Current results on change in volume per atom and distance to the site's neighbours for point defects in crystals that contain tantalum

In this round I calculated change in volume per atom and distance to the site's neighbours for 16 point defects in crystals that contain tantalum using the unnamed code with r2SCAN, and I list the values here.

```
crystal      crystal structure                      defect  change in volume (%)  mean distance to neighbours (Å)
Ta4NbC4                   I4/m   S-doped, cell of 36 atoms                 2.234                             2.42
TaMoN2                     P-6  Sn-doped, cell of 36 atoms                 1.827                             2.25
HfTa2C3                   Immm  Zr-doped, cell of 30 atoms                 1.053                             2.31
TaP                     I4_1md  Zr-doped, cell of 36 atoms                 0.846                             2.58
TaNbN2                    Imm2                        5% B                 0.699                             2.24
BaSrTa2O6               P4/mmm   F-doped, cell of 40 atoms                 0.622                             2.14
Ta3S5                       P1  Cl-doped, cell of 32 atoms                 0.283                             2.53
Ta2O5                     Cmmm   C-doped, cell of 28 atoms                 0.186                             2.09
Ta3Mo3N4                  P4mm                     12.5% O                 0.131                             2.22
ZrHf2Ta3N6                P3m1                    16.7% Nb                 0.091                             2.23
Ti2Ta2Si3Ge                 Pm  As-doped, cell of 32 atoms                −0.060                             2.76
Ba3SrTa2O9              P6_3/m   F-doped, cell of 30 atoms                −0.209                             2.41
TaC                    WC type  Ti-doped, cell of 36 atoms                −0.231                             2.26
TiTaSi4                   F222  Mo-doped, cell of 36 atoms                −0.302                             2.84
Ta2VC3                    Immm  Ti-doped, cell of 30 atoms                −0.649                             2.18
Ta                         bcc  Cu-doped, cell of 32 atoms                −0.989                             2.81
```

The values of distance to the site's neighbours do not follow the change in volume per atom in any obvious way. The mean distance to the site's neighbours differs between the two groups, at 2.21 Å for the 3 crystals that contain oxygen and 2.43 Å for all others. I find the largest distance to the site's neighbours for Mo-doped TiTaSi4, at 2.84 Å, and the smallest distance to the site's neighbours for C-doped Ta2O5, at 2.09 Å.